The density of states near the Fermi level and work function of sheets that contain tellurium

Below are calculated values for 13 sheets that contain tellurium. The table gives the density of states near the Fermi level and work function, computed with LDA in VASP. Relaxation of the structures was done earlier, with PBE+D3(BJ).

\begin{tabular}{lrrr}
\hline
crystal & form & DOS within 0.2 eV of the Fermi level (states/eV per atom) & work function (eV) \\
\hline
ZrSnTe4 & single layer & 0.367 & 5.43 \\
SnTeS & 2 layers & 0.365 & 5.66 \\
LaYTe6 & single layer & 0.235 & 5.12 \\
Zr4Te6SeS & single layer & 0.253 & 5.15 \\
ZrTe2 & 3 layers & 0.338 & 5.16 \\
GaSbTeSe2 & single layer & 0.330 & 5.54 \\
MoTe2 & 2 layers & 0.329 & 4.69 \\
TiTe2 & 5 layers & 0.506 & 5.11 \\
HfTeS & parallel, S over Te & 0.366 & 5.51 \\
VTe2 & single layer & 0.865 & 4.88 \\
ZrTi2SnTe8 & 2 layers & 0.449 & 5.24 \\
HfTiTe2Se2 & single layer & 0.297 & 5.20 \\
NbWTe4 & single layer & 0.689 & 5.18 \\
\hline
\end{tabular}

The highest density of states near the Fermi level belongs to VTe2, at 0.865 states/eV per atom. The lowest belongs to LaYTe6, at 0.235 states/eV per atom. In this table, the density of states near the Fermi level and the work function show no clear relation. The 3 crystals that contain selenium have a mean density of states near the Fermi level of 0.293 states/eV per atom. The others have a mean of 0.451 states/eV per atom.